### Table of distance to the site's neighbours and substitution energy for sulfur-doped crystals

The data cover 7 sulfur-doped crystals. Their distance to the site's neighbours and substitution energy were computed in SevenNet at the SevenNet-l3i5+D3(BJ) level.

| crystal | crystal structure | defect | mean distance to neighbours (Å) | substitution energy (eV) |
|---|---|---|---|---|
| ZrAsBr | – | S-doped, sheet, cell of 36 atoms | 2.5388 | −0.10 |
| InAlN2 | P3m1 | S-doped, cell of 48 atoms | 2.3996 | −0.17 |
| FeSe2 | Pnnm | S-doped, cell of 24 atoms | 2.3119 | −0.35 |
| CaCl2 | R-3m | S-doped, cell of 48 atoms | 2.6676 | 2.60 |
| H6C6Br3N | P2_1/m | S-doped, cell of 32 atoms | 1.7016 | 0.77 |
| BP | I-4m2 | S-doped, +1.6% biaxial strain in the (001) plane, cell of 32 atoms | 2.0188 | −0.30 |
| LaBN2 | P-1 | S-doped, cell of 24 atoms | 1.8469 | 0.19 |

Among these crystals, the distance to the site's neighbours is largest for S-doped CaCl2 (2.6676 Å). It is smallest for S-doped H6C6Br3N (1.7016 Å). No clear link between the substitution energy and the distance to the site's neighbours appears in these data. For the 3 crystals that contain nitrogen, the distance to the site's neighbours averages 1.9827 Å. For all others it averages 2.3843 Å.

All defects are neutral. Their energies refer to atoms exchanged with the pure elements.